**Calculated density of states near the Fermi level and volume per atom of crystals that contain tin**

Below are density of states near the Fermi level and volume per atom of 7 crystals that contain tin, calculated with RPBE using VASP 6.6.1. The mean atomic mass is not a calculated result. It follows from the formula.

```
crystal           mean atomic mass (u)  DOS within 0.2 eV of the Fermi level (states/eV per atom)  volume per atom (Å³)
Al2Sn (P6_222)                   57.56                                                       0.51                21.277
Ni3SnPbS2 (R-3m)                 80.87                                                       0.51                18.395
NiCuSn2 (Pnnm)                   89.91                                                       0.44                18.798
CoCuSn2 (Pnnm)                   89.97                                                       0.63                18.512
CuSn (CsCl type)                 91.13                                                       0.41                19.784
CuAgSn2 (Pnnm)                  102.21                                                       0.36                22.397
CuAuSn2 (Pnnm)                  124.48                                                       0.34                22.279
```

On the whole, density of states near the Fermi level runs against mean atomic mass: where the mean atomic mass is higher, the density of states near the Fermi level tends to be lower. CoCuSn2 and Al2Sn go against this: CoCuSn2 has the higher mean atomic mass of the two (89.97 u against 57.56 u), yet its density of states near the Fermi level is higher, 0.63 states/eV per atom against 0.51 states/eV per atom. Of all entries, CoCuSn2 has the highest density of states near the Fermi level (0.63 states/eV per atom) and CuAuSn2 the lowest (0.34 states/eV per atom). Close in mean atomic mass, at 89.91 u and 89.97 u, the crystals NiCuSn2 and CoCuSn2 are far apart in density of states near the Fermi level, at 0.44 states/eV per atom and 0.63 states/eV per atom.